Calculations were carried out with UPET 0.3.1 at the PET-MAD-S 1.6+D3(BJ) level for 11 crystals with the fluorite structure. The density and lattice parameter a obtained are listed below. The column for the mean atomic mass is given by the formula and does not depend on the calculations.

| crystal | density (g/cm³) | mean atomic mass (u) | a (Å) |
|---|---|---|---|
| HfO2 | 10.9 | 70.2 | 5.0427 |
| CdBr2 | 5.5 | 90.7 | 6.8846 |
| BaBr2 | 4.4 | 99.0 | 7.6724 |
| SrF2 | 4.3 | 41.9 | 5.7762 |
| SiO2 | 4.3 | 20.0 | 4.5201 |
| CaBr2 | 3.7 | 66.6 | 7.0852 |
| BaCl2 | 3.6 | 69.4 | 7.2995 |
| MgF2 | 3.5 | 20.8 | 4.8998 |
| CaF2 | 3.2 | 26.0 | 5.4320 |
| MgCl2 | 2.5 | 31.7 | 6.2883 |
| CaCl2 | 2.5 | 37.0 | 6.6628 |

Where the lattice parameter a is larger, the mean atomic mass is mostly higher too. CaCl2 goes against this: its lattice parameter a is larger than that of HfO2 (6.6628 Å against 5.0427 Å), yet its mean atomic mass is lower (37.0 u against 70.2 u).

The largest lattice parameter a in the table is found for BaBr2 (7.6724 Å), and the smallest for SiO2 (4.5201 Å). Descending one group in the series MgF2 4.8998 Å, CaF2 5.4320 Å, SrF2 5.7762 Å, with all other elements unchanged, leads to a higher lattice parameter a at each step.